### Table of band gaps for crystals of space group Fm-3m

The table below lists the band gaps of 8 crystals of space group Fm-3m, as calculated with HSE06 in the unnamed code. Prior to these calculations, r2SCAN had been used to relax the crystal structures. Unlike the other columns, the mean atomic mass was taken from the formula rather than calculated.

```
crystal	band gap (eV)	mean atomic mass (u)
Ti6AlSnC2	0.00	45.7
CaMg3	0.00	28.2
Sc6Ga2O	0.00	47.2
Nb6AlSnC2	0.00	72.7
SrCaTi2O6	3.37	31.9
SrCaZr2O6	4.87	40.6
Sr6ZrO8	5.30	49.7
SrCaHf2O6	5.34	58.1
```

No clear relation between the mean atomic mass and the band gap was apparent in this table. The band gap increased steadily along the series SrCaTi2O6 3.37 eV, SrCaZr2O6 4.87 eV, SrCaHf2O6 5.34 eV, in which a single element was replaced by the one below it in the same group.